Below are the volume per atom, band gap and density of 10 crystals that contain fluorine. The values come from PBE calculations done in the unnamed code, not from measurement. Keep in mind that the mean atomic mass comes from the formula alone, not from the calculations.

```
crystal	structure	volume per atom (Å³)	mean atomic mass (u)	band gap (eV)	density (g/cm³)
HgF3	Fm-3m	11.90	64.40	0.00	8.987
BaZnPF	P4/nmm	20.71	63.17	0.44	5.064
TaCl3F	C2/m	28.18	61.26	0.89	3.610
Y3F2	R-3m	20.69	60.94	0.00	4.891
WCl2F4	P4_2/mnm	29.59	47.25	3.12	2.651
Co2F	antifluorite	12.49	45.62	0.00	6.066
MgTeF6	Pm-3m	11.66	33.24	0.36	4.734
Si4F	I4/mmm	18.60	26.27	0.00	2.345
SiF	Pmmn	21.88	23.54	0.45	1.787
Si2F3	P6/mmm	12.29	22.63	0.00	3.058
```

The band gap and the volume per atom broadly follow each other in this table: where one is larger, the other is mostly larger. Against the tendency, the volume per atom of MgTeF6 is smaller than that of Y3F2 (11.66 Å³ against 20.69 Å³), even though MgTeF6 has the larger band gap (0.36 eV against 0.00 eV).